The table lists the outward shift of the neighbours and defect formation energy of 10 zinc vacancies, which we calculate with SevenNet-l3i5 in SevenNet 0.13.0.

```
crystal	crystal structure	defect	mean outward shift of neighbours (Å)	defect formation energy (eV)
MgZn4O5	R3m	Zn vacancy (site 2 of 4), cell of 29 atoms	0.266	5.204
ZnHgSeS	R3m	Zn vacancy, cell of 27 atoms	0.064	1.994
BaZnAsF	P4/nmm	Zn vacancy, cell of 31 atoms	0.023	1.158
Zn3Te2Se	Cmc2_1	Zn vacancy (site 1 of 3), cell of 23 atoms	-0.245	1.734
Zn4TeSeS2	Pm	Zn vacancy (site 2 of 4), cell of 31 atoms	-0.079	2.020
ZnIn2O4	spinel	Zn vacancy, cell of 27 atoms	0.156	5.899
Mg2Zn3CdSe6	P3m1	Zn vacancy (site 1 of 3), cell of 35 atoms	0.009	3.229
Zn4CdTe4Se	R3m	Zn vacancy (site 1 of 4), cell of 29 atoms	-0.217	1.907
Zn3TeSeS	P3m1	Zn vacancy (next to 3 S and 1 Se), cell of 23 atoms	-0.030	2.353
Mg5ZnO6	Amm2	Zn vacancy, cell of 47 atoms	0.163	4.897
```

Sorting the rows by outward shift of the neighbours shows that the defect formation energy mostly grows along with it, so a larger outward shift of the neighbours tends to mean a higher defect formation energy. The tendency does not hold for the Zn vacancy in BaZnAsF and the Zn vacancy in Zn4TeSeS2. Although the Zn vacancy in BaZnAsF has the larger outward shift of the neighbours of the two, 0.023 Å against -0.079 Å, its defect formation energy of 1.158 eV is lower than the 2.020 eV of the Zn vacancy in Zn4TeSeS2. Averaged over the 3 crystals that contain oxygen, the outward shift of the neighbours is 0.195 Å, against -0.068 Å for the remaining crystals. The Zn vacancy in Zn3Te2Se gives the smallest outward shift of the neighbours we find in this table, -0.245 Å, while the Zn vacancy in MgZn4O5 gives the largest outward shift of the neighbours, 0.266 Å.